**Crystals of two elements: calculated volume per atom and density**

For 11 crystals of two elements, the volume per atom and density were calculated with PBE using VASP 6.6.1, and the results are collected in the table below. Unlike the other columns, the mean atomic mass requires no calculation, as it is fixed by the formula.

| crystal | mean atomic mass (u) | volume per atom (Å³) | density (g/cm³) |
|---|---|---|---|
| TiTa3 (I4/mmm) | 148 | 18.17 | 13.50 |
| Cu2W (P6/mmm) | 104 | 13.38 | 12.86 |
| AlRu5 (P-62m) | 89 | 13.86 | 10.63 |
| TiCo (P4/mmm) | 53 | 13.08 | 6.78 |
| ZnSe (NiAs type) | 72 | 19.57 | 6.12 |
| Ti2Al (cubic Laves) | 41 | 17.09 | 3.98 |
| Sc2F3 (P6_3/mmc) | 29 | 14.37 | 3.40 |
| TiSi (zinc blende) | 38 | 24.18 | 2.61 |
| Si2N (Pnnm) | 23 | 15.73 | 2.47 |
| Ca4B3 (P1) | 28 | 22.51 | 2.03 |
| K4Sn (Im-3m) | 55 | 60.83 | 1.50 |

- As a rule, though not in every case, the density is higher where the mean atomic mass is higher.
- K4Sn and Sc2F3 go against this tendency. K4Sn has the higher mean atomic mass (55 u against 29 u), yet its density is lower (1.50 g/cm³ against 3.40 g/cm³).
- The heavier atoms of K4Sn are outweighed by the space they occupy: the volume per atom is 60.83 Å³ for K4Sn and 14.37 Å³ for Sc2F3. This is why K4Sn is less dense than Sc2F3.
- TiTa3 tops the table for density with 13.50 g/cm³, while K4Sn comes last with 1.50 g/cm³.